Here we collect 12 films that contain germanium together with their surface energy and work function. Every value was calculated with PBEsol, using the unnamed plane-wave code.

```
crystal          crystal structure    film  surface energy (J/m²)  work function (eV)
W2MoSi4Ge2(100)               Fmm2   6.9 Å                  2.269               4.392
PdPtGe2(100)                Pmn2_1   9.1 Å                  1.432               4.803
ZrPtGe2(010)                Pmn2_1  18.6 Å                  1.316               3.798
ScZrGa2Ge2(010)               Amm2   3.9 Å                  1.370               4.037
Si2Ge4Sn3C(100)               Imm2   6.0 Å                  0.853               4.625
HfCo4Ge6(001)                I-42m  12.8 Å                  1.433               4.975
LiFe6Ge4(10-11)               R-3m   8.4 Å                  1.829               3.746
W3Si4Ge2(100)                 C2/m  17.9 Å                  2.684               4.739
CoNiSiGe(100)                 P2_1  13.5 Å                  1.399               4.808
TiNiGe(110)           half-Heusler   5.9 Å                  2.444               4.306
LaCuAuGe2(100)               I-4m2   6.4 Å                  1.317               3.988
NiRuGe2(001)                  P2_1  14.2 Å                  2.177               4.557
```

If we sort the crystals by work function, their surface energy follows no clear pattern. Averaged over the 4 crystals that contain silicon, the work function is 4.641 eV, compared with 4.276 eV for the remaining crystals. The work function is largest for HfCo4Ge6(001), at 4.975 eV, and smallest for LiFe6Ge4(10-11), at 3.746 eV.